Results for films that contain ruthenium: work function, surface energy and density of states near the Fermi level

The work function, surface energy and density of states near the Fermi level of 16 films that contain ruthenium were computed at the PBE level with Quantum ESPRESSO. The table below collects the results.

| crystal | crystal structure | film | work function (eV) | surface energy (J/m²) | DOS within 0.2 eV of the Fermi level (states/eV per atom) |
|---|---|---|---|---|---|
| ScRu(110) | CsCl type | 9.1 Å | 3.989 | 1.86 | 1.00 |
| RuMo(11-20) | WC type | 8.3 Å | 4.161 | 2.59 | 1.06 |
| TiTaCoRu(110) | P4mm | 4.4 Å | 4.288 | 2.03 | 0.82 |
| Mn2Ru3(001) | Immm | 13.3 Å | 4.323 | 2.72 | 1.31 |
| Al4CuRu(100) | P4/nmm | 10.3 Å | 4.362 | 1.33 | 0.46 |
| Al4CoRu(11-20) | R-3m | 6.1 Å | 4.404 | 1.44 | 0.53 |
| TaAlNiRu(110) | P4mm | 10.7 Å | 4.457 | 1.88 | 0.87 |
| RuO2(001) | rutile | 6.2 Å | 4.529 | 1.62 | 0.61 |
| Al3NiRu(110) | I4mm | 4.4 Å | 4.599 | 1.62 | 0.56 |
| Al2RhRu(110) | P4/mmm | 8.5 Å | 4.715 | 2.14 | 0.69 |
| RuMoN2(100) | Pnnm | 7.4 Å | 4.727 | 0.98 | 0.55 |
| NiRu(10-10) | R-3m | 6.0 Å | 4.785 | 2.51 | 1.83 |
| NiRuSi4(100) | C2/m | 18.8 Å | 4.992 | 1.18 | 0.34 |
| Co5Ru(001) | P2/m | 18.6 Å | 5.011 | 2.18 | 1.17 |
| NiPtRu2(110) | P4mm | 9.5 Å | 5.042 | 2.49 | 1.30 |
| RhRu3(010) | Pmmn | 6.5 Å | 5.095 | 2.49 | 1.40 |

In these results, work function and density of states near the Fermi level did not appear to be related in any clear way. At 5.095 eV, RhRu3(010) showed the largest work function of the table. ScRu(110) showed the smallest work function, at 3.989 eV. The work function of Mn2Ru3(001) (4.323 eV) was close to that of Al4CuRu(100) (4.362 eV). Their density of states near the Fermi level, however, was clearly different, at 1.31 states/eV per atom and 0.46 states/eV per atom.